**Computed densities for a set of crystals that contain silicon**

For 17 crystals that contain silicon, the densities are given in the following table. The values were obtained from calculations with r2SCAN in the unnamed plane-wave code. The column of mean atomic mass was not produced by the calculations. It is simply worked out from the formula.

| crystal | structure | mean atomic mass (u) | density (g/cm³) |
|---|---|---|---|
| SiO2 | I4_1/amd | 20.0 | 3.90 |
| SiO2 | P6_422 | 20.0 | 2.44 |
| SiO2 | R32 | 20.0 | 2.09 |
| SiO2 | P6_222 | 20.0 | 2.44 |
| Si3N4 | P6_3/m | 20.0 | 3.20 |
| Si3N4 | Fd-3m | 20.0 | 4.03 |
| SiC | R-3m | 20.0 | 3.04 |
| SiN | NiAs type | 21.0 | 4.17 |
| TiSi3O8 | Cm | 21.7 | 3.89 |
| SiS2 | Ibam | 30.7 | 1.92 |
| HfSi3O8 | Pmm2 | 32.6 | 5.56 |
| TiSi2 | Cmcm | 34.7 | 4.06 |
| NiSi | rock salt | 43.4 | 5.54 |
| Si3As2 | P-3m1 | 46.8 | 4.21 |
| SiGe3 | R3m | 61.5 | 4.63 |
| HfSi | P4/mmm | 103.3 | 10.05 |
| Ta2Si | I4/mcm | 130.0 | 13.48 |

The highest density in the table is found for Ta2Si (13.48 g/cm³), and the lowest density for SiS2 (1.92 g/cm³). It can be seen that mean atomic mass and density mostly rise together: the crystals with a higher mean atomic mass usually have a higher density.

Not all crystals follow the trend, as SiS2 and SiO2 (I4_1/amd) show. The mean atomic mass is higher for SiS2 (30.7 u versus 20.0 u), but the density of SiS2, 1.92 g/cm³, is lower than that of SiO2 (I4_1/amd), 3.90 g/cm³. The lower density of SiS2 may seem surprising, since its atoms are heavier than those of SiO2 (I4_1/amd). The reason is that each atom occupies more space, 26.5 Å³ against 8.5 Å³.